### Distance to the site's neighbours and change in volume per atom in a set of point defects in crystals that contain molybdenum

The table below gives the distance to the site's neighbours and change in volume per atom of 7 point defects in crystals that contain molybdenum, calculated with PET-MAD-S 1.6 in UPET 0.3.1.

```
crystal,crystal structure,defect,mean distance to neighbours (Å),change in volume (%)
W3MoO12,P4mm,"Cr-doped, cell of 32 atoms",1.78,-0.69
Ta2W2Mo,I4mm,"10% Nb, +3% biaxial strain in the (001) plane",3.01,0.06
AlMo3C2N2,P-3m1,12.5% O,2.18,0.11
MoP,WC type,"Cu-doped, cell of 36 atoms",2.47,0.15
NbMoCN,R3m,14.3% O,2.38,0.24
W3MoB8,P3m1,3.12% O,2.05,0.81
Mo3P2C,R32,16.7% Ta,2.42,1.55
```

The largest change in volume per atom in the table belongs to Mo3P2C with 16.7% Ta, at 1.55 %, and the smallest to Cr-doped W3MoO12, at −0.69 %. Knowing the change in volume per atom of a crystal here says little about its distance to the site's neighbours.